Degree of spin polarisation near the Fermi level and maximum atomic spin moment of crystals of two elements: calculated values

The following table covers 16 crystals of two elements. The degree of spin polarisation near the Fermi level and maximum atomic spin moment given there were calculated in Quantum ESPRESSO with TPSS. For the structures themselves, I relied on an earlier relaxation with PBEsol.

```
crystal	structure	degree of spin polarisation (%)	max. spin moment of an atom (μB)
FePt	P4/mmm	42.43	3.06
FeNi	P4/mmm	48.65	2.73
FeCu	P4/mmm	62.84	2.71
FeCo	P2_1/m	61.21	2.68
CrN	rock salt	77.93	2.26
CoRh	Cmcm	15.96	1.97
FeSi	P6_3/mmc	53.05	1.72
FeSi	rock salt	56.42	1.66
NiO	zinc blende	80.73	1.49
Fe2O3	R-3c	99.64	0.88
Ni2Pd	P-3m1	77.07	0.77
Ni2Pt	P-3m1	75.04	0.76
MoP	zinc blende	46.45	0.76
CoSi	CsCl type	61.13	0.68
CoSi	Pmmn	9.42	0.46
YNi5	P6/mmm	32.04	0.36
```

The degree of spin polarisation near the Fermi level ranges from 9.42 % for CoSi (Pmmn) to 99.64 % for Fe2O3. I see no clear relation between the maximum atomic spin moment and the degree of spin polarisation near the Fermi level in this table. The 4 crystals that contain cobalt have a mean degree of spin polarisation near the Fermi level of 36.93 %, the others one of 62.69 %.